### Computed volume per atom, density and formation energy for crystals of space group C2/m that contain platinum

The volume per atom, density and formation energy of 8 crystals of space group C2/m that contain platinum are given below. Each value is a calculated result. The calculations used r2SCAN in the unnamed plane-wave code.

| crystal | volume per atom (Å³) | density (g/cm³) | formation energy (eV/atom) |
|---|---|---|---|
| Cu5Pt | 12.21 | 11.620 | −0.10 |
| Co2Ni4Pt3 | 12.36 | 14.003 | −0.11 |
| Fe2Ni4Pt3 | 12.64 | 13.604 | −0.20 |
| Co3PtSi8 | 13.25 | 6.230 | −0.43 |
| Al6PtRu5 | 13.34 | 8.944 | −0.84 |
| Co3Pt2Si10 | 13.78 | 6.811 | −0.43 |
| Al2PtRh | 14.36 | 10.175 | −0.80 |
| TaPt5 | 15.52 | 20.622 | −0.56 |

Crystals with a higher formation energy mostly have a smaller volume per atom. This is a tendency, not a strict rule. TaPt5 and Al6PtRu5 go against this tendency. TaPt5 has the higher formation energy, −0.56 eV/atom against −0.84 eV/atom. Yet its volume per atom is larger, 15.52 Å³ against 13.34 Å³. Of all crystals here, Cu5Pt has the highest formation energy. Its value is −0.10 eV/atom. The lowest formation energy is that of Al6PtRu5, at −0.84 eV/atom.